## Maximum atomic spin moment and density of states near the Fermi level, films with (111) faces

Calculated with PBE in FLEUR MaX-R8.1: maximum atomic spin moment and density of states near the Fermi level for 10 films with (111) faces.

```
crystal         crystal structure                     film  max. spin moment of an atom (μB)  DOS within 0.2 eV of the Fermi level (states/eV per atom)
Ni2Pt3(111)                     –  12 Å, Ni at the surface                               0.9                                                       1.93
Ni(111)                       fcc                   10.2 Å                               0.7                                                       1.78
FeNi6Pt(111)                    –   8 Å, Fe at the surface                               3.1                                                       1.35
Zr2Ir3Ru3(111)                  –   9 Å, Ru at the surface                               0.0                                                       1.22
MnNi3(111)             Cu3Au type                    4.1 Å                               3.6                                                       1.12
Ni2Cu3Pt(111)                   –  13 Å, Pt at the surface                               0.7                                                       1.00
FeNi3(111)                      –   8 Å, Ni at the surface                               3.0                                                       0.84
Fe2Ni3Pd3(111)                  –   8 Å, Pd at the surface                               3.0                                                       0.76
Ga2Fe3Pt3(111)                  –   8 Å, Pt at the surface                               2.6                                                       0.69
Ni2MoSi3(111)                   –  13 Å, Mo at the surface                               1.4                                                       0.48
```

Here density of states near the Fermi level says little about maximum atomic spin moment. The 4 crystals that contain iron have a mean maximum atomic spin moment of 2.9 μB, the rest 1.2 μB.